Using the unnamed code at the HSE06 level, the change in volume per atom and substitution energy were obtained for 12 carbon-doped crystals. They are listed below.

```
crystal    crystal structure                     defect  change in volume (%)  substitution energy (eV)
SiO2                P4_2/mnm  C-doped, cell of 48 atoms                 1.444                       9.0
SrTiO3                I4/mcm  C-doped, cell of 40 atoms                 1.981                       8.6
PbTiO3                  P4mm  C-doped, cell of 30 atoms                 0.767                       8.0
MgCu2O3                 Pmmn  C-doped, cell of 48 atoms                 0.282                       6.1
CuSbS2                  Pnma  C-doped, cell of 32 atoms                -1.673                       5.1
RuO2                P4_2/mnm  C-doped, cell of 24 atoms                 1.199                       4.2
NbO                    Pm-3m  C-doped, cell of 24 atoms                 0.706                       4.0
Zr4O                     R-3  C-doped, cell of 30 atoms                 0.826                       3.8
Mo5Si3                I4/mcm  C-doped, cell of 32 atoms                -1.747                       3.2
Hg2SiGeP4                I-4  C-doped, cell of 40 atoms                -2.375                       3.1
V5S4                    I4/m  C-doped, cell of 27 atoms                -1.648                       2.3
YB6                    Pm-3m  C-doped, cell of 28 atoms                -0.746                       1.5
```

Crystals with a larger change in volume per atom mostly have a higher substitution energy as well. C-doped Zr4O and C-doped MgCu2O3 go against this: C-doped Zr4O has the larger change in volume per atom (0.826 % against 0.282 %), yet its substitution energy is lower (3.8 eV against 6.1 eV). The mean substitution energy is 6.2 eV over the 7 crystals that contain oxygen and 3.0 eV over the remainder. At 9.0 eV, the substitution energy of C-doped SiO2 is the highest in the table. That of C-doped YB6, 1.5 eV, is the lowest. We treat the defects as neutral. Their energies refer to exchange of atoms with the pure elements.